### Calculated density and mean nearest-neighbour distance of crystals that contain palladium

The following table collects density and mean nearest-neighbour distance for 12 crystals that contain palladium. These are calculated values, obtained with r2SCAN+rVV10 using VASP 6.6.1. We should keep in mind that the mean atomic mass is taken from the formula. It is not a calculated result.

```
crystal	structure	density (g/cm³)	mean atomic mass (u)	mean nearest-neighbour distance (Å)
PdIClO8	R3	4.245	36.07	1.6656
PdS	P4_2/mmc	6.177	69.24	2.3232
NiPd2PtSi4	Pm	8.525	72.37	2.3723
CoPd	CsCl type	10.105	82.68	2.6036
LiPd2Sn	Heusler	9.121	84.62	2.7150
CuPd	CsCl type	10.745	84.98	2.5743
HfPdSe4	P2/m	7.159	100.13	2.5710
PdPt3S4	Fmmm	9.183	102.49	2.3163
Pd3Rh	Cu3Au type	12.083	105.54	2.7374
PdReTe2Se2	Pm	8.573	117.63	2.5516
InCuPdBi	P3m1	10.098	123.44	2.6822
AuPd	P4/mmm	15.726	151.69	2.8227
```

If we compare the density with the mean nearest-neighbour distance, we see a general tendency for a higher density to come with a larger mean nearest-neighbour distance. We should not read too much into this tendency. For PdPt3S4 the density is 9.183 g/cm³ and for HfPdSe4 it is 7.159 g/cm³, so PdPt3S4 has the higher density. Its mean nearest-neighbour distance, however, is smaller, at 2.3163 Å against 2.5710 Å.